Values of volume per atom, density and band gap in crystals that contain fluorine

The table lists the volume per atom, density and band gap of 9 crystals that contain fluorine, calculated with SCAN in VASP. No calculation is involved in the mean atomic mass. It is fixed by the formula.

| crystal | structure | volume per atom (Å³) | density (g/cm³) | band gap (eV) | mean atomic mass (u) |
|---|---|---|---|---|---|
| NbTeF2 | P4/mmm | 22.770 | 4.713 | 0.000 | 64.63 |
| CsHgF3 | cubic perovskite | 19.229 | 6.744 | 1.038 | 78.10 |
| HgF2 | fluorite | 14.224 | 9.285 | 1.314 | 79.53 |
| InF3 | ReO3 type | 17.674 | 4.036 | 4.804 | 42.95 |
| BaF2 | fluorite | 19.607 | 4.949 | 7.351 | 58.44 |
| YF3 | ReO3 type | 20.502 | 2.954 | 7.890 | 36.48 |
| CaF2 | fluorite | 13.263 | 3.258 | 7.912 | 26.02 |
| CsMgF3 | cubic perovskite | 14.534 | 4.895 | 7.971 | 42.84 |
| KHF2 | I4/mcm | 12.995 | 2.495 | 7.984 | 19.53 |

- The band gap ranges from 0.000 eV for NbTeF2 to 7.984 eV for KHF2.
- Where the band gap is larger, the mean atomic mass is usually lower.
- HgF2 and NbTeF2 do not follow this: HgF2 has the larger band gap (1.314 eV against 0.000 eV), but its mean atomic mass is higher (79.53 u against 64.63 u).